Calculated density and volume per atom across crystals of space group P2/m

The values of density and volume per atom in the table come from PET-OMAD-S calculations in UPET on 12 crystals of space group P2/m.

```json
[
  {"crystal": "Si3SnO8", "density (g/cm³)": 5.16, "volume per atom (Å³)": 8.9},
  {"crystal": "Hf2TiN3", "density (g/cm³)": 11.52, "volume per atom (Å³)": 10.7},
  {"crystal": "YScAlGaN4", "density (g/cm³)": 5.28, "volume per atom (Å³)": 11.3},
  {"crystal": "YSc2AlN4", "density (g/cm³)": 4.78, "volume per atom (Å³)": 11.4},
  {"crystal": "PtSnO4", "density (g/cm³)": 9.10, "volume per atom (Å³)": 11.5},
  {"crystal": "W3Mo", "density (g/cm³)": 17.21, "volume per atom (Å³)": 15.6},
  {"crystal": "TiTaMo4", "density (g/cm³)": 10.84, "volume per atom (Å³)": 15.6},
  {"crystal": "PtSnS4", "density (g/cm³)": 6.19, "volume per atom (Å³)": 19.8},
  {"crystal": "Mg4TeSe2S", "density (g/cm³)": 4.12, "volume per atom (Å³)": 20.9},
  {"crystal": "PtSnSe4", "density (g/cm³)": 7.38, "volume per atom (Å³)": 23.6},
  {"crystal": "MgSnPb4S6", "density (g/cm³)": 6.71, "volume per atom (Å³)": 24.0},
  {"crystal": "GePb3", "density (g/cm³)": 10.32, "volume per atom (Å³)": 27.9}
]
```

The volume per atom does not follow the density in any clear way here. The density in g/cm³ is 1.6605 times the mean atomic mass in u divided by the volume per atom in Å³.